**Calculated minimum direct gap, ionisation energy and electron affinity for sheets that contain antimony**

For 14 sheets that contain antimony, minimum direct gap, ionisation energy and electron affinity were computed with r2SCAN+rVV10, using VASP, and are collected below. Structures were relaxed beforehand with r2SCAN+D3(BJ).

| crystal | form | minimum direct gap (eV) | ionisation energy (eV) | electron affinity (eV) |
|---|---|---|---|---|
| SbAsO4 | 2 layers | 3.9 | 6.73 | 2.8 |
| SbPO4 | 2 layers | 4.8 | 6.70 | 2.1 |
| SbAsI6 | single layer | 2.3 | 6.23 | 4.0 |
| Ge3Sb2O9 | 2 layers | 4.2 | 5.89 | 2.0 |
| BiSb3Te2Se4 | single layer | 1.2 | 5.77 | 4.7 |
| Sb2S3 | 2 layers | 1.7 | 5.63 | 4.1 |
| BiSbTeSe2 | 2 layers | 0.9 | 5.61 | 4.7 |
| AgSbP2Se6 | single layer | 1.8 | 5.61 | 4.0 |
| Sb2Se3 | single layer | 1.0 | 5.59 | 4.8 |
| Bi3SbTe6 | single layer | 1.3 | 5.44 | 4.3 |
| Bi2Sb2Te5Se | 2 layers | 0.6 | 5.14 | 4.5 |
| Sb6Te7Se2 | 2 layers | 0.6 | 5.01 | 4.4 |
| BiSb5Te9 | 2 layers | 0.6 | 4.96 | 4.3 |
| Sb4Te5Se | 2 layers | 0.6 | 4.91 | 4.4 |

There is a general tendency for a larger minimum direct gap to come with a higher ionisation energy. Compared with BiSb3Te2Se4, AgSbP2Se6 has a larger minimum direct gap, 1.8 eV against 1.2 eV, and nevertheless a lower ionisation energy, 5.61 eV against 5.77 eV. Among the 3 crystals that contain oxygen, the mean ionisation energy comes to 6.44 eV, while the others have a mean of 5.45 eV. Looking down the ionisation energy column, the values run from 4.91 eV for Sb4Te5Se to 6.73 eV for SbAsO4.